Using MACE-MPA-0 in MACE 0.3.16, we calculated the volume per atom and density of 8 crystals that contain aluminium, and the results are listed below. Mean atomic mass needs no calculation of the crystal. It is fixed by the formula.

\begin{tabular}{lrrrr}
\hline
crystal & structure & volume per atom (Å³) & density (g/cm³) & mean atomic mass (u) \\
\hline
AlCd2AgTe4 & Pm & 34.4 & 5.3 & 108.8 \\
AlIn2BSb4 & Pm & 29.9 & 5.2 & 94.3 \\
Al3Ga2Sb5 & I-4m2 & 29.8 & 4.6 & 82.9 \\
MnAlInNi & P4/mmm & 14.6 & 7.2 & 63.9 \\
Al2WB2 & Imm2 & 12.4 & 6.9 & 51.9 \\
VAl & P4/mmm & 14.3 & 4.5 & 39.0 \\
ScAl3 & Cu3Au type & 17.3 & 3.0 & 31.5 \\
AlGaB2N4 & P3m1 & 8.5 & 4.3 & 21.8 \\
\hline
\end{tabular}

Crystals with a larger volume per atom tend to have a higher mean atomic mass as well, though there are exceptions. Exceptions exist. For ScAl3, the volume per atom is 17.3 Å³ and the mean atomic mass 31.5 u, for Al2WB2 they are 12.4 Å³ and 51.9 u, so the volume per atom of ScAl3 is larger while its mean atomic mass is lower. The largest volume per atom in the table belongs to AlCd2AgTe4 (34.4 Å³). The smallest volume per atom belongs to AlGaB2N4 (8.5 Å³).